Computed bulk modulus and mean nearest-neighbour distance for crystals that contain phosphorus

For this sheet I ran MACE-MPA-0 calculations in MACE 0.3.16 on 10 crystals that contain phosphorus. The table gives the resulting bulk modulus and mean nearest-neighbour distance.

| crystal | structure | bulk modulus (GPa) | mean nearest-neighbour distance (Å) |
|---|---|---|---|
| HfP2S6 | Fdd2 | 10 | 2.0910 |
| Hg3P2 | Pn-3m | 49 | 2.7501 |
| GaIn5As4P2 | Pm | 57 | 2.5812 |
| Ga6Sb3AsP2 | P31m | 58 | 2.4778 |
| GaIn2AsP2 | Cm | 64 | 2.5149 |
| LaP | rock salt | 69 | 3.0287 |
| Al3SbAsP | P3m1 | 72 | 2.4566 |
| GaWP | C2 | 168 | 2.4827 |
| Ga8PN7 | Fm-3m | 176 | 2.1707 |
| Zr2Ta2PC2N | P4/mmm | 238 | 2.2540 |

Sorting the crystals by mean nearest-neighbour distance does not bring their bulk modulus into any recognisable order. Nearly the same mean nearest-neighbour distance does not mean the same bulk modulus here: GaIn2AsP2 has 2.5149 Å and 64 GPa, GaWP has 2.4827 Å and 168 GPa. I find the highest bulk modulus for Zr2Ta2PC2N (238 GPa) and the lowest for HfP2S6 (10 GPa).